For 15 crystals of four elements, we worked out the net spin moments per atom. The method was SCAN, and the program was VASP. The table shows the values. The structures used here come from an earlier relaxation with PBEsol. The column with the mean atomic mass needs no calculation. The formula is enough to find it.

```
crystal      structure  mean atomic mass (u)  net moment per atom (μB)
Ca2ZrRuO6        Fm-3m                  36.8                      0.00
Al2RuBiO6           R3                  46.0                      0.00
Al3CoNi4Si2       Amm2                  43.1                      0.08
MgZn2CuO4         P3m1                  35.3                      0.13
Ti3Co3SiGe2      P-62m                  54.9                      0.15
TiTaN2O           Fmmm                  54.6                      0.20
ScFeBi2O6           R3                  61.5                      0.50
TaMnSi2Pb2        C2/m                 117.7                      0.59
ZnCoSO            P3m1                  43.1                      0.75
LaFe2SbO6          R32                  46.8                      0.89
Fe2Ni5Pd4Pt         Pm                  85.5                      0.99
Mn2ReSnC        P4/mmm                  85.4                      1.01
Cr2Pt2SnSb         R3m                 122.4                      1.09
Fe2PbS2O          Pmmn                  66.5                      1.31
MnFeCo3Ni3       P-4m2                  58.0                      1.65
```

Compare Al2RuBiO6 and LaFe2SbO6. Their mean atomic mass is nearly equal, at 46.0 u and 46.8 u. Their net spin moment per atom differs clearly, at 0.00 μB and 0.89 μB. There is a trend in the table. Crystals with a higher mean atomic mass tend to have a larger net spin moment per atom. The trend does not hold for TaMnSi2Pb2 and MnFeCo3Ni3. TaMnSi2Pb2 has a mean atomic mass of 117.7 u and MnFeCo3Ni3 one of 58.0 u. Still, the net spin moment per atom of TaMnSi2Pb2 is smaller: 0.59 μB against 1.65 μB. Of the crystals in the table, 5 contain iron. On average, their net spin moment per atom is 1.07 μB. For the remaining ones it is 0.40 μB.